# Crystals that contain bismuth: minimum optical phonon frequency and density

Below are 19 crystals that contain bismuth. For each, the table gives minimum optical phonon frequency and density as calculated with SevenNet-l3i5 in SevenNet 0.13.0.

```
crystal        structure  min. optical phonon at Γ (cm⁻¹)  density (g/cm³)
Sr4Bi2O           I4/mmm                             -115              5.7
YbMg2BiSb           P3m1                               52              6.2
Ga3Bi2P             Imm2                               42              6.4
Ba2Bi2Se3O2         C2/m                               42              6.5
Sr2RuBiO6         P4/mmm                             -177              6.6
Ba2ScBiO6         P4/mmm                               72              6.7
CaScPbBiO6         F-43m                             -211              6.9
Bi2I2NCl           P-4m2                             -217              6.9
CaRuPbBiO6         F-43m                             -231              7.3
BiSbO4              Cmmm                               91              7.5
GaIn2BiO6             R3                               97              7.5
YPb2BiO6           Fm-3m                             -207              8.4
Na2Pb6BiSbO12        R-3                               31              8.4
Bi4PIO4             C2/m                               25              8.6
AlBi3O6               R3                               73              8.6
NbPb2BiO6         P4/mmm                             -257              8.6
GaBiO3              R-3c                             -134              9.0
AlRuBi2O6         P4/mmm                             -164              9.0
AlPb2BiO6          Fm-3m                             -172              9.3
```

Density says little about minimum optical phonon frequency in this set. No clear pattern shows. Sr2RuBiO6 and Ba2ScBiO6 have nearly the same density, 6.6 g/cm³ and 6.7 g/cm³. Their minimum optical phonon frequency differs clearly: -177 cm⁻¹ for Sr2RuBiO6, 72 cm⁻¹ for Ba2ScBiO6.

A negative value in this table stands for an imaginary phonon frequency. It means the structure is not stable in this form.